## Table of formation energy, density and effective hole mass for crystals that contain molybdenum

Using GPAW 26.7.0 with r2SCAN+D3(BJ), we calculated the formation energy, density and effective hole mass of 7 crystals that contain molybdenum. Here are the numbers.

| crystal | formation energy (eV/atom) | density (g/cm³) | hole mass (mₑ) |
|---|---|---|---|
| MoS2 (R3m) | -1.073 | 5.0 | 0.7 |
| MoTeSe (C2/m) | -0.531 | 7.3 | 1.2 |
| MoSeS (P6_3mc) | -0.911 | 6.0 | 0.8 |
| MoTeS (R3m) | -0.648 | 6.7 | 0.9 |
| Mo2SeS3 (P2_1/m) | -0.992 | 5.5 | 0.8 |
| MoSeS (C2/m) | -0.917 | 6.0 | 0.8 |
| WMoSeS3 (P3m1) | -0.939 | 6.8 | 0.7 |

Of all the crystals listed, MoTeSe has the highest formation energy at -0.531 eV/atom, while MoS2 has the lowest at -1.073 eV/atom. The formation energy and the effective hole mass mostly move together here. A crystal with a higher formation energy usually also has a larger effective hole mass. One exception is WMoSeS3 compared with Mo2SeS3: WMoSeS3 has the higher formation energy of the two (-0.939 eV/atom against -0.992 eV/atom), yet its effective hole mass is smaller (0.7 mₑ against 0.8 mₑ).